## Crystals of two elements compared by volume per atom, band gap and bulk modulus

The table lists the volume per atom, band gap and bulk modulus of 8 crystals of two elements, calculated with PBE+D3(BJ) in ABINIT.

```
crystal,structure,volume per atom (Å³),band gap (eV),bulk modulus (GPa)
CsBr,CsCl type,40.0,4.449,14.9
CsCl,CsCl type,35.6,5.192,16.6
MgI2,CdI2 type,33.5,3.489,17.7
RbF,rock salt,23.0,5.595,27.0
MgCl2,CdI2 type,22.2,5.565,21.9
RbF,CsCl type,20.0,6.076,32.2
ZnO,zinc blende,12.0,0.663,131.3
BP,zinc blende,11.5,1.210,170.9
```

In most of the table, where the volume per atom is larger, the bulk modulus is lower. RbF (rock salt) and MgCl2 run against this tendency. Although the volume per atom of RbF (rock salt) is larger, 23.0 Å³ as against 22.2 Å³, its bulk modulus (27.0 GPa) is higher than that of MgCl2 (21.9 GPa). Averaged over the 3 crystals that belong to the CsCl type, the bulk modulus is 21.2 GPa, compared with 73.8 GPa for the rest.